Below are band gap, energy above the bulk and mean nearest-neighbour distance for 9 sheets that contain indium. They come from calculations with PBE+D3(BJ), carried out in the unnamed plane-wave code.

| crystal | form | band gap (eV) | energy above the bulk (J/m²) | mean nearest-neighbour distance (Å) |
|---|---|---|---|---|
| Al2GaInTeSe3 | single layer | 1.85 | 0.29 | 2.50 |
| In3TeSeS | 3 layers | 0.74 | 0.29 | 2.64 |
| InS | 4 layers | 1.05 | 0.30 | 2.53 |
| InTe | single layer | 1.62 | 0.30 | 2.82 |
| Ga3In3TeSe5 | single layer | 1.68 | 0.31 | 2.54 |
| GaIn3Se3S | 3 layers | 0.86 | 0.32 | 2.54 |
| InBiSe3 | single layer | 1.15 | 0.39 | 2.80 |
| ScInTe3 | single layer | 0.17 | 0.44 | 2.88 |
| In2Te3 | 2 layers | 0.00 | 0.54 | 2.94 |

In most pairs of crystals, the one with the larger mean nearest-neighbour distance has the smaller band gap. For InTe and GaIn3Se3S the order is different: InTe has the larger mean nearest-neighbour distance (2.82 Å versus 2.54 Å), while its band gap (1.62 eV) is larger than that of GaIn3Se3S (0.86 eV). For the 3 entries that contain gallium, the mean band gap is 1.46 eV. The remaining entries give 0.79 eV.